# Crystals that contain hafnium: volume per atom and density

We calculate the volume per atom and density of 12 crystals that contain hafnium. We use PET-OMat-S and run the calculations in UPET. The table below shows the results. The mean atomic mass is not a calculated result. It follows from the formula alone.

```
crystal,structure,volume per atom (Å³),density (g/cm³),mean atomic mass (u)
HfO2,C2/m,14.656,7.950,70.16
HfTi4Ta2VSi8,Cmmm,15.208,6.875,62.97
HfTiW2Si4,Pm,15.137,9.686,88.30
Zr4Hf2B5C,P3m1,14.230,7.662,65.66
Hf2CN,P4/mmm,12.098,13.143,95.75
HfTiGe2,Amm2,17.563,8.784,92.90
Zr3HfO8,Amm2,11.478,6.994,48.35
Zr2HfN3,Cmcm,11.973,9.314,67.16
ZrHfTi3N5,Imm2,10.613,7.563,48.34
HfV3Co4,Im-3m,13.140,8.957,70.88
Hf3SnC2,P-3m1,18.341,10.234,113.03
Hf2TaGeO8,Pmm2,11.182,9.139,61.55
```

As a rule, a larger volume per atom comes with a higher mean atomic mass. The rule is a tendency, not a law. An exception is HfTi4Ta2VSi8 against Hf2CN. Its volume per atom is larger (15.208 Å³ against 12.098 Å³), yet its mean atomic mass is lower (62.97 u against 95.75 u). The volume per atom of Hf3SnC2 is 18.341 Å³. This is the largest value here. The smallest value belongs to ZrHfTi3N5, at 10.613 Å³. The volume per atom of Hf2CN is 12.098 Å³. The volume per atom of Zr2HfN3 is 11.973 Å³, nearly the same. Yet the mean atomic mass is 95.75 u for Hf2CN and 67.16 u for Zr2HfN3. Group the crystals. Those that contain nitrogen (3 of them) average 11.561 Å³ in volume per atom. The remaining ones average 14.548 Å³.